This table collects calculated defect formation energy and density of states near the Fermi level for 12 point defects in crystals that contain nickel, obtained with r2SCAN in VASP.

```
crystal      crystal structure                                                                   defect  defect formation energy (eV)  DOS within 0.4 eV of the Fermi level (states/eV per atom)
CoNi3                     Cmmm                    Ni vacancy (next to 2 Co and 10 Ni), cell of 31 atoms                           1.6                                                       1.03
CoNi                      R-3m                                      Co-on-Ni antisite, cell of 32 atoms                          −0.1                                                       0.99
HfNi4As2              P4_2/mnm                                      Ni-on-Hf antisite, cell of 28 atoms                           2.5                                                       0.68
Al6Co3NiRu2               Pmmm               Al vacancy (next to 6 Al, 4 Co and 4 Ru), cell of 23 atoms                           4.4                                                       0.59
La2CdNiSb4               P-4m2                                      Ni-on-Cd antisite, cell of 32 atoms                           0.0                                                       0.55
Ti2NiPtSi2              Pmn2_1                       Pt-on-Ti antisite (11-fold site), cell of 24 atoms                           1.7                                                       0.55
GaNi7P2                 I4/mmm                              Ni vacancy (10-fold site), cell of 49 atoms                           1.0                                                       0.52
Ni4CuAuSn2                R-3m  Au-on-Ni antisite (next to 1 Au, 3 Cu, 6 Ni and 4 Sn), cell of 32 atoms                           0.8                                                       0.46
NiSb2                     Pnnm                                        Sb interstitial, cell of 25 atoms                           3.0                                                       0.42
AlNi                 CsCl type                                             Ni vacancy, cell of 31 atoms                          −0.2                                                       0.41
Co3Ni2Si10                R-3m                               Si vacancy (site 3 of 5), cell of 44 atoms                           1.6                                                       0.27
CoNiSi4                 P4/mmm                                             Co vacancy, cell of 23 atoms                           3.2                                                       0.20
```

Comparing the defect formation energy with the density of states near the Fermi level across the table reveals no clear pattern. For the 3 crystals that contain silicon, the mean density of states near the Fermi level comes to 0.34 states/eV per atom. The remaining crystals have a mean of 0.63 states/eV per atom.

Each defect is neutral, and its energy is calculated for atoms exchanged with the pure elements.